Table of outward shift of the neighbours, maximum shift of a host atom and defect formation energy for point defects in crystals that contain silicon

Below are the outward shift of the neighbours, maximum shift of a host atom and defect formation energy of 9 point defects in crystals that contain silicon. These were computed, not measured. We used SevenNet-l3i5 as run in SevenNet.

```
crystal    crystal structure                                                     defect  mean outward shift of neighbours (Å)  max. shift of a host atom (Å)  defect formation energy (eV)
SiGeSn2O8               Immm  O vacancy (next to 1 Ge, 1 Si and 1 Sn), cell of 23 atoms                                 -0.18                           0.76                         3.496
Si5SnC6                 P3m1           C-on-Si antisite (site 4 of 5), cell of 36 atoms                                 -0.26                           0.46                         3.809
TaSiC2                   R3m        C vacancy (next to 3 Si and 1 Ta), cell of 27 atoms                                 -0.05                           0.39                         1.829
Co2NiSi6               P-3m1                               Co vacancy, cell of 35 atoms                                 -0.08                           0.20                         1.896
Si3GeO8                 P2/m                 Si vacancy (site 2 of 2), cell of 47 atoms                                  0.16                           0.18                        13.892
Si3Ge3N8                 P-6                        Si-on-Ge antisite, cell of 28 atoms                                 -0.08                           0.09                        -2.437
SiC                      R3m                  C vacancy (site 5 of 5), cell of 69 atoms                                 -0.07                           0.08                         2.244
Si5Ge3                  P3m1          Ge-on-Si antisite (site 3 of 5), cell of 32 atoms                                  0.05                           0.05                        -0.195
Si9Ge                    R3m          Ge-on-Si antisite (site 3 of 9), cell of 30 atoms                                  0.04                           0.04                         0.016
```

We saw a tendency in the table. Where the outward shift of the neighbours was larger, the maximum shift of a host atom was mostly smaller. The tendency failed for the C vacancy in TaSiC2 and the Si-on-Ge antisite in Si3Ge3N8. The C vacancy in TaSiC2 had a larger outward shift of the neighbours (-0.05 Å against -0.08 Å). But its maximum shift of a host atom of 0.39 Å was larger than the 0.09 Å of the Si-on-Ge antisite in Si3Ge3N8. The 5 crystals that contain germanium had a mean outward shift of the neighbours of 0.00 Å. The others averaged -0.12 Å. The defect energies were for neutral defects, with atoms exchanged with the pure elements.